# Crystals of space group R-3m: calculated volume per atom and density

The table lists 14 crystals of space group R-3m with their volume per atom and density, calculated with PBEsol in Quantum ESPRESSO 7.5. The formula alone fixes the mean atomic mass, so this column is not a calculated result.

| crystal | volume per atom (Å³) | mean atomic mass (u) | density (g/cm³) |
|---|---|---|---|
| WMo3 | 15.4 | 118 | 12.72 |
| InAu3O2 | 18.8 | 123 | 10.86 |
| BiOF | 15.3 | 81 | 8.84 |
| MgHfN2 | 11.1 | 58 | 8.59 |
| Zr2HfTi2N5 | 10.7 | 53 | 8.14 |
| TiNb3N4 | 10.2 | 48 | 7.79 |
| ZrCrN2 | 10.0 | 43 | 7.09 |
| Ba3Ta2O8 | 17.2 | 69 | 6.70 |
| Sc2Nb2CN3 | 11.1 | 41 | 6.19 |
| MgZrN2 | 11.3 | 36 | 5.27 |
| Ba2SO | 25.9 | 81 | 5.18 |
| CoAgSi4 | 15.1 | 47 | 5.12 |
| MgTiN2 | 9.7 | 25 | 4.30 |
| Al6C3N2 | 11.2 | 21 | 3.04 |

The mean atomic mass and the volume per atom tend to rise together: a higher mean atomic mass usually means a larger volume per atom. For Zr2HfTi2N5 and MgZrN2, the mean atomic mass is 53 u and 36 u, and the volume per atom is 10.7 Å³ and 11.3 Å³. Here the crystal with the higher mean atomic mass has the smaller volume per atom, against the tendency.